**Results for crystals that contain oxygen: volume per atom and maximum atomic spin moment**

For 11 crystals that contain oxygen, the volume per atom and maximum atomic spin moment were calculated with PBEsol in VASP. The results follow. The mean atomic mass follows directly from each formula and is not a calculated quantity.

| crystal | mean atomic mass (u) | volume per atom (Å³) | max. spin moment of an atom (μB) |
|---|---|---|---|
| YTiAl2O6 (R32) | 29 | 9.67 | 0.917 |
| InFeO3 (cubic perovskite) | 44 | 10.46 | 2.455 |
| NdBrO (Cmme) | 80 | 19.72 | 2.831 |
| CeYO3 (P3m1) | 55 | 14.10 | 0.864 |
| Na2LaNdO4 (I-4m2) | 49 | 15.45 | 2.830 |
| ZrNiO3 (R-3) | 40 | 11.10 | 1.514 |
| CePO4 (P6_222) | 39 | 15.62 | 0.978 |
| Gd2O3 (P6/mmm) | 72 | 19.15 | 6.784 |
| Ho2TeO2 (P-3m1) | 98 | 18.55 | 3.705 |
| HfNb2VO8 (Pmmm) | 45 | 11.50 | 1.796 |
| Ni3O (P6_322) | 48 | 9.95 | 0.292 |

No crystal in the table exceeds the maximum atomic spin moment of Gd2O3, which is 6.784 μB. None falls below that of Ni3O, which is 0.292 μB. Where the maximum atomic spin moment is larger, the volume per atom is mostly larger too. InFeO3 and CeYO3 depart from this. InFeO3 has the larger maximum atomic spin moment (2.455 μB against 0.864 μB), yet its volume per atom is smaller (10.46 Å³ against 14.10 Å³). Likewise, the maximum atomic spin moment of HfNb2VO8 is larger than that of CePO4 (1.796 μB against 0.978 μB), but its volume per atom, at 11.50 Å³, is smaller than that of CePO4 (15.62 Å³).